Crystals of three elements: net spin moments per atom

We calculate the net spin moments per atom of 11 crystals of three elements with RPBE, using the unnamed plane-wave code, and collect the values in the table below. We use crystal structures that were relaxed beforehand with PBEsol. The formula fixes the mean atomic mass, so this column does not depend on the calculations.

```
crystal           net moment per atom (μB)  mean atomic mass (u)
LaVZn2 (P4/mmm)                      0.480                 80.15
MnFeF4 (Cmmm)                        0.167                 31.13
LaZn2Fe (P4/mmm)                     0.523                 81.38
LaMnZn2 (P4/mmm)                     0.823                 81.15
MnNi2Pt (Cmmm)                       1.287                 91.85
MnNiF4 (Cmmm)                        0.500                 31.60
MnCrF4 (Cmmm)                        0.167                 30.49
CoNi2Pt (Cmmm)                       0.852                 92.85
MnCuF4 (Cmmm)                        0.667                 32.41
FeNi2Pt (Cmmm)                       1.125                 92.08
Fe2NiRu (P4/mmm)                     1.317                 67.86
```

- Crystals with a larger net spin moment per atom tend to have a higher mean atomic mass as well, though the relation is not strict.
- Compared with LaZn2Fe, Fe2NiRu has a larger net spin moment per atom, 1.317 μB against 0.523 μB, but a mean atomic mass that is lower, 67.86 u against 81.38 u.
- Likewise, MnNi2Pt has a larger net spin moment per atom than CoNi2Pt (1.287 μB versus 0.852 μB) and still has a mean atomic mass that is lower, with 91.85 u against 92.85 u.
- Of the crystals in the table, 5 contain nickel. Their mean net spin moment per atom is 1.016 μB, that of the others 0.471 μB.